Table of maximum atomic spin moments for crystals that contain iron

This table contains calculated maximum atomic spin moments for 11 crystals that contain iron. Method: LDA. Code: SIESTA 5.4.2. Before the calculations reported here, each structure was relaxed using PBEsol. The mean atomic mass is fixed by the formula and does not depend on the calculations.

| crystal | max. spin moment of an atom (μB) | mean atomic mass (u) |
|---|---|---|
| TiFe3N (Pm-3m) | 0.20 | 46 |
| MnFeCo6Si8 (R3) | 0.27 | 43 |
| Fe2Si (I4/mmm) | 1.15 | 47 |
| MgGa6Fe6 (P6/mmm) | 1.86 | 60 |
| Mn3Fe3Pb2 (P-6m2) | 1.99 | 93 |
| FeNi (WC type) | 2.26 | 57 |
| Fe3CoNi3 (Cm) | 2.45 | 58 |
| Fe3Co2Ni7 (Amm2) | 2.65 | 58 |
| CrFeTeSe (P3m1) | 2.92 | 79 |
| FePdPt2 (P4/mmm) | 3.22 | 138 |
| MnFeNiPd (P4mm) | 3.44 | 69 |

The maximum atomic spin moment is largest for MnFeNiPd and smallest for TiFe3N, at 3.44 μB and 0.20 μB respectively. A larger maximum atomic spin moment mostly goes with a higher mean atomic mass in these crystals. A deviation: Fe3Co2Ni7 has maximum atomic spin moment 2.65 μB and mean atomic mass 58 u, while Mn3Fe3Pb2 has maximum atomic spin moment 1.99 μB and mean atomic mass 93 u. Although the maximum atomic spin moment of Fe3Co2Ni7 is larger, its mean atomic mass is lower. Another exception concerns FeNi and MgGa6Fe6. Although FeNi has a larger maximum atomic spin moment than MgGa6Fe6 (2.26 μB against 1.86 μB), its mean atomic mass is lower: 57 u against 60 u. Crystals that contain nickel (4 in the table) average 2.70 μB in maximum atomic spin moment, against 1.66 μB for the others.